# Crystals that contain lithium compared by minimum optical phonon frequency and elastic constant C44

For 9 crystals that contain lithium, the table gives the minimum optical phonon frequency and elastic constant C44 as calculated with SevenNet-0 in SevenNet 0.13.0.

| crystal | structure | min. optical phonon at Γ (cm⁻¹) | C44 (GPa) |
|---|---|---|---|
| Li2GaBC2 | P-6m2 | -218.22 | 35.8 |
| K5LiF6 | P-3m1 | -207.58 | 18.3 |
| LiScF4 | R-3m | -160.19 | 34.7 |
| LiTaO2 | P6_3/mmc | 43.34 | 41.9 |
| Li2CdSi | Heusler | 60.40 | 37.0 |
| LiTaNbAgO6 | R3 | 67.66 | 29.2 |
| LiInSn2O6 | R3 | 130.76 | 43.4 |
| LiMg2Co3O8 | R3m | 131.51 | 30.9 |
| LiAgO | P4/mmm | 141.45 | 17.1 |

No consistent trend links the minimum optical phonon frequency to the elastic constant C44 among the crystals listed. Close agreement in minimum optical phonon frequency, 130.76 cm⁻¹ for LiInSn2O6 and 131.51 cm⁻¹ for LiMg2Co3O8, comes with a clear difference in elastic constant C44, 43.4 GPa and 30.9 GPa. In the phonon table, we report imaginary frequencies as negative values. Any such value means that the structure is unstable in the given form. The results do not reveal which of these crystals can be produced. Several of them remain purely theoretical.